Computed mean nearest-neighbour distance, Young's modulus, bulk modulus and density of crystals that contain cadmium

Below are the mean nearest-neighbour distance, Young's modulus, bulk modulus and density of 14 crystals that contain cadmium, all calculated with PET-OMAD-S using UPET 0.3.1.

| crystal | mean nearest-neighbour distance (Å) | Young's modulus (GPa) | bulk modulus (GPa) | density (g/cm³) |
|---|---|---|---|---|
| CdPt2 (cubic Laves) | 2.7813 | 130.04 | 183.32 | 16.22 |
| Sr2TlCdHg4 (R-3m) | 3.1659 | 23.98 | 38.58 | 10.46 |
| Cd4Hg4Te3Se4S (R3m) | 2.6436 | 34.27 | 46.04 | 6.81 |
| Cd2SnPbS4 (Cmmm) | 2.7805 | 67.80 | 63.54 | 6.37 |
| Cd6SeS5 (P-3m1) | 2.7140 | 89.83 | 75.77 | 6.27 |
| Zn2Cd2Te3Se (R3m) | 2.6082 | 46.66 | 46.49 | 5.75 |
| Zn2Cd4Te4SeS (C2) | 2.6036 | 43.64 | 47.05 | 5.67 |
| Li4ZnCd3As4 (P-43m) | 2.6295 | 81.24 | 51.80 | 5.22 |
| Cd4Ge4As3P5 (Cm) | 2.3861 | 49.25 | 59.60 | 4.88 |
| V2ZnCdO7 (C2) | 1.7811 | 65.89 | 99.31 | 4.58 |
| CdCl2 (Pnnm) | 2.5937 | 37.26 | 35.02 | 4.15 |
| Li4Al2CdPd (R3m) | 2.6086 | 74.06 | 55.89 | 4.14 |
| Mg3CdTe2Se2 (Pm) | 2.6311 | 31.45 | 40.59 | 4.14 |
| Na2Cd3SeS3 (R3m) | 2.6040 | 37.50 | 38.99 | 4.07 |

The highest Young's modulus in the table belongs to CdPt2 (130.04 GPa), the lowest to Sr2TlCdHg4 (23.98 GPa). Where the Young's modulus is higher, the bulk modulus is mostly higher too. Against this trend, Li4ZnCd3As4 has a bulk modulus of 51.80 GPa, which is lower than the 99.31 GPa of V2ZnCdO7, although its Young's modulus of 81.24 GPa is higher than the 65.89 GPa of V2ZnCdO7. I split the table into the 4 crystals that contain tellurium and the others. The mean Young's modulus is 39.01 GPa in the first group and 65.69 GPa in the second.